# Films that contain tungsten compared by density of states near the Fermi level and mean nearest-neighbour distance

This entry covers 14 films that contain tungsten. Their density of states near the Fermi level and mean nearest-neighbour distance come from PBE calculations run in GPAW 26.7.0.

| crystal | crystal structure | film | DOS within 0.2 eV of the Fermi level (states/eV per atom) | mean nearest-neighbour distance (Å) |
|---|---|---|---|---|
| Nb2W2Mo(100) | C2/m | 6.6 Å | 1.26 | 2.6388 |
| Nb3W2Mo(11-20) | P3m1 | 4.6 Å | 1.24 | 2.6081 |
| TiW4(100) | C2/m | 19.4 Å | 0.78 | 2.6707 |
| NbW2Mo2(100) | – | 13 Å, Nb at the surface | 0.78 | 2.6989 |
| WGe2(001) | I4/mmm | 12.4 Å | 0.74 | 2.7003 |
| WMoC(010) | Pna2_1 | 6.1 Å | 0.73 | 2.0786 |
| W4BO(100) | I-4m2 | 4.4 Å | 0.64 | 2.1077 |
| W2SiGe3(010) | Amm2 | 4.7 Å | 0.62 | 2.6055 |
| TaWSi4(100) | C2/m | 8.0 Å | 0.60 | 2.5797 |
| Al4W(110) | I4/m | 13.9 Å | 0.59 | 2.6747 |
| V2WB3(001) | – | 9 Å, W at the surface | 0.56 | 2.0047 |
| HfWO4(100) | I-4m2 | 4.0 Å | 0.54 | 1.9296 |
| W2MoSi6(110) | C2/m | 8.5 Å | 0.39 | 2.5290 |
| WSiC2(11-20) | P3m1 | 7.8 Å | 0.38 | 1.9017 |

Crystals with a higher density of states near the Fermi level mostly have a larger mean nearest-neighbour distance as well. It does not hold for Nb2W2Mo(100) and WGe2(001). Here the crystal with the higher density of states near the Fermi level, Nb2W2Mo(100) (1.26 states/eV per atom against 0.74 states/eV per atom), is also the one whose mean nearest-neighbour distance is smaller (2.6388 Å against 2.7003 Å). Nb2W2Mo(100) has the highest density of states near the Fermi level in the table, at 1.26 states/eV per atom, and WSiC2(11-20) the lowest, at 0.38 states/eV per atom.